Here are the calculated electron affinity, band gap and ionisation energy for 8 sheets that contain iodine, obtained with HSE06@PBE in GPAW. Before these calculations, the structures were relaxed with PBE+D3(BJ), a different method.

```
crystal,form,electron affinity (eV),band gap (eV),ionisation energy (eV)
MgPb3I8,2 layers,3.3,3.2,6.51
SrPbI2Br2,single layer,3.6,3.6,7.14
MgHgI4,2 layers,4.0,2.7,6.75
YIO,3 layers,2.3,4.6,6.85
PbI2,2 layers,3.6,3.1,6.67
CdI2,2 layers,3.6,3.2,6.83
InAgI4,2 layers,4.8,1.4,6.27
SnPbI4,single layer,3.5,2.8,6.33
```

The electron affinity ranges from 2.3 eV for YIO to 4.8 eV for InAgI4. On the whole, the electron affinity is smaller where the band gap is larger. SrPbI2Br2 and SnPbI4 go against this. The band gap of SrPbI2Br2 is larger (3.6 eV against 2.8 eV), but its electron affinity is larger (3.6 eV against 3.5 eV).